**Crystals with the wurtzite structure: lattice parameter a and minimum optical phonon frequency**

The table lists the lattice parameter a and minimum optical phonon frequency of 8 crystals with the wurtzite structure, all calculated with WC in GPAW 26.7.0.

| crystal | a (Å) | min. optical phonon at Γ (cm⁻¹) |
|---|---|---|
| GaSb | 4.310 | 34.88 |
| ZnTe | 4.271 | 39.29 |
| SiSn | 4.223 | 43.45 |
| AlSb | 4.336 | 44.15 |
| GaAs | 4.010 | 52.51 |
| CdO | 3.622 | 54.32 |
| GaP | 3.865 | 72.15 |
| BP | 3.182 | 210.89 |

On the whole, the crystals with a higher minimum optical phonon frequency are the ones with a smaller lattice parameter a. Compare AlSb and ZnTe. The minimum optical phonon frequency of AlSb is higher (44.15 cm⁻¹ against 39.29 cm⁻¹), but its lattice parameter a is larger (4.336 Å against 4.271 Å).

Swap one element for the next one down the group and the lattice parameter a goes up: GaP 3.865 Å, GaAs 4.010 Å, GaSb 4.310 Å. AlSb has the largest lattice parameter a in the table, 4.336 Å, while BP has the smallest, 3.182 Å.